The table lists density and minimum optical phonon frequency for 13 crystals that contain selenium, all calculated with MACE-MPA-0 in MACE 0.3.16.

```
crystal      structure  density (g/cm³)  min. optical phonon at Γ (cm⁻¹)
CoPtSeS          P-6m2             9.52                              -65
Pb5SeS4           R-3m             7.41                               18
ZrHfNb2Se8        P2/m             6.80                               37
Zr3Hf2Se10      I4/mmm             6.65                              -26
GeBiSbSe4        I-4m2             6.27                             -121
Cu3Te2Se         P-6m2             6.02                              -59
CuGe4Te2Se3       I4mm             5.90                              -97
As2SeO2         I4/mmm             5.85                             -128
Na2Bi2SeO3        Imm2             5.70                             -224
Zn3SeO2           Imm2             5.56                               83
Zr3TiSe8         P-43m             5.54                               48
Ge6Te3Se2S          C2             5.47                              -74
RbGaSeO           Pmm2             4.33                               44
```

Of the crystals in the table, Zn3SeO2 has the highest minimum optical phonon frequency, 83 cm⁻¹, and Na2Bi2SeO3 the lowest minimum optical phonon frequency, -224 cm⁻¹. Here, knowing the minimum optical phonon frequency of a crystal says little about its density. In the phonon table, a negative frequency stands for an imaginary one. Any such entry means that the structure is not stable in this form.